In the following table, 8 crystals of four elements are compared by their mean nearest-neighbour distance and formation energy. These values come from calculations with PBEsol in Quantum ESPRESSO.

| crystal | structure | mean nearest-neighbour distance (Å) | formation energy (eV/atom) |
|---|---|---|---|
| Al5GaP4N2 | Cm | 2.10 | -0.60 |
| YNbSeN2 | P-6m2 | 2.21 | -1.42 |
| CaScSiH | P-6m2 | 2.36 | -0.48 |
| ScGaInN3 | I4mm | 2.11 | -0.65 |
| Ga2In2AsP3 | R3m | 2.43 | -0.24 |
| ZrHfSiGe | Pmm2 | 2.72 | -0.59 |
| BaTiIr6Si4 | P6/mmm | 2.53 | -0.52 |
| TaNbP2O10 | P4mm | 1.61 | -2.60 |

Crystals with a larger mean nearest-neighbour distance mostly have a higher formation energy as well, although this is a tendency and not a strict rule. An exception is YNbSeN2: its mean nearest-neighbour distance is larger than that of Al5GaP4N2 (2.21 Å against 2.10 Å), yet its formation energy is lower (-1.42 eV/atom against -0.60 eV/atom). Ga2In2AsP3 has the highest formation energy in the table (-0.24 eV/atom), while the lowest formation energy belongs to TaNbP2O10 (-2.60 eV/atom).